# Table of density and lattice parameter a for crystals with the antifluorite structure that contain tungsten

Here we collect the density and lattice parameter a of 7 crystals with the antifluorite structure that contain tungsten. The values come from calculations with PBE, run in VASP. The column for mean atomic mass does not come from the calculations. It is taken from the formula. PBE typically overestimates volumes a little. As a result, densities are slightly low.

| crystal | mean atomic mass (u) | density (g/cm³) | a (Å) |
|---|---|---|---|
| W2S | 133.2 | 14.1 | 5.730 |
| Cu2W | 103.6 | 10.6 | 5.791 |
| W2Si | 131.9 | 13.1 | 5.860 |
| Ru2W | 128.7 | 12.4 | 5.912 |
| W2Se | 148.9 | 14.1 | 5.953 |
| Au2W | 192.6 | 15.7 | 6.246 |
| W2I | 164.9 | 13.4 | 6.264 |

W2I has the largest lattice parameter a in the table, 6.264 Å. W2S has the smallest, 5.730 Å. The mean atomic mass tends to follow the lattice parameter a. When the lattice parameter a is larger, the mean atomic mass is mostly higher. An exception is Ru2W. Its lattice parameter a of 5.912 Å is larger than the 5.730 Å of W2S. Its mean atomic mass of 128.7 u is lower than the 133.2 u of W2S.